For 9 crystals of space group P-4m2 that contain molybdenum, the density, mean nearest-neighbour distance and formation energy have been calculated with r2SCAN, using VASP. The results are collected in the table below.

```
crystal	density (g/cm³)	mean nearest-neighbour distance (Å)	formation energy (eV/atom)
Hf3TiMo8	10.579	2.799	-0.1282
Hf2TiVMo8	9.832	2.777	0.0051
TaCo3Ru3Mo	12.118	2.630	-0.0177
NbPt2Mo5	12.639	2.576	-0.1729
NbIr2Mo5	12.700	2.569	-0.1726
TaIr2Mo5	13.851	2.566	-0.1863
AlIrMo6	10.781	2.542	-0.1660
AlPtMo6	10.768	2.540	-0.1704
Ba3SrCa2Mo2O12	5.460	2.158	-2.9684
```

On the whole, mean nearest-neighbour distance and formation energy move in the same direction across the table, although individual crystals depart from this. This does not hold for NbPt2Mo5 and AlIrMo6. The mean nearest-neighbour distance is 2.576 Å for NbPt2Mo5 and 2.542 Å for AlIrMo6, while the formation energy is -0.1729 eV/atom and -0.1660 eV/atom, so the formation energy of NbPt2Mo5 is lower. The mean nearest-neighbour distance ranges from 2.158 Å for Ba3SrCa2Mo2O12 to 2.799 Å for Hf3TiMo8.